Calculation record: minimum direct gap and effective electron mass of crystals of four elements

Listed below are 8 crystals of four elements with their minimum direct gap and effective electron mass, calculated in VASP 6.6.1 at the PBE+rVV10L level. The structures used here come from a prior relaxation with PBEsol. The mean atomic mass is taken from the formula, not calculated. Not all of these crystals are necessarily possible to make. Calculations of this type cannot decide that, and some exist only on paper.

```
crystal    structure  minimum direct gap (eV)  electron mass (mₑ)  mean atomic mass (u)
Zn2GaCuS4      I-42m                     1.35                0.16                    49
NaLiI2O6          Pc                     2.25                0.83                    38
La2YScO6      P4/mmm                     1.87                0.94                    51
Lu2ScAlO6       I4/m                     3.62                0.92                    52
MgInS2I         P2/m                     1.38                0.18                    66
Cd2SiGeO6        R-3                     1.86                0.23                    42
Li2ZrTeO6         R3                     3.30                0.80                    33
NaAgI2O6          Pc                     2.15                0.79                    48
```

As a tendency, the crystals with the larger effective electron masses also have the larger minimum direct gaps. The tendency does not hold for La2YScO6 compared with Li2ZrTeO6. Although the effective electron mass of La2YScO6 is larger, at 0.94 mₑ against 0.80 mₑ, its minimum direct gap of 1.87 eV is smaller than the 3.30 eV of Li2ZrTeO6. A similar effective electron mass does not imply a similar minimum direct gap: Li2ZrTeO6 has 0.80 mₑ and 3.30 eV, NaAgI2O6 has 0.79 mₑ and 2.15 eV. The minimum direct gap ranges from 1.35 eV for Zn2GaCuS4 to 3.62 eV for Lu2ScAlO6.